Data brief: surface energy and minimum direct gap of films with (100) faces

This brief covers 16 films with (100) faces. Their surface energy and minimum direct gap were calculated with PBEsol, run in VASP.

| crystal | crystal structure | film | surface energy (J/m²) | minimum direct gap (eV) |
|---|---|---|---|---|
| Al2InSb3(100) | I-4m2 | 4.4 Å | 0.480 | 1.17 |
| YVO4(100) | I4_1/amd | 10.7 Å | 0.559 | 2.96 |
| HfSnO4(100) | Cmmm | 13.6 Å | 1.041 | 1.56 |
| Ga3In2As5(100) | C2 | 13.9 Å | 0.819 | 0.85 |
| SiGeO4(100) | P2_1 | 4.4 Å | 0.477 | 4.32 |
| ZrSe2(100) | Pca2_1 | 6.7 Å | 0.849 | 0.81 |
| BaZrS3(100) | Pnma | 10.6 Å | 0.610 | 0.93 |
| CsAuO(100) | Cmcm | 5.8 Å | 0.196 | 1.46 |
| Al2GaSb2As(100) | Imm2 | 8.5 Å | 0.611 | 0.98 |
| KAgTe(100) | P4/nmm | 7.1 Å | 0.280 | 1.09 |
| TiO2(100) | C2/m | 11.7 Å | 0.794 | 2.93 |
| GaAlN2(100) | Pmn2_1 | 7.9 Å | 2.153 | 2.22 |
| Ag2Se(100) | Cmcm | 4.6 Å | 0.357 | 1.91 |
| GaIn2P3(100) | I-4m2 | 4.0 Å | 0.595 | 1.47 |
| AlGaO3(100) | C2/m | 17.5 Å | 0.777 | 3.14 |
| MgSiO3(100) | C2/m | 5.2 Å | 1.078 | 2.97 |

No clear link between the surface energy and the minimum direct gap appears in these data. GaAlN2(100) has the highest surface energy (2.153 J/m²), while CsAuO(100) has the lowest surface energy (0.196 J/m²). Al2InSb3(100) and SiGeO4(100) have nearly the same surface energy (0.480 J/m² and 0.477 J/m²) but clearly different minimum direct gap: 1.17 eV against 4.32 eV.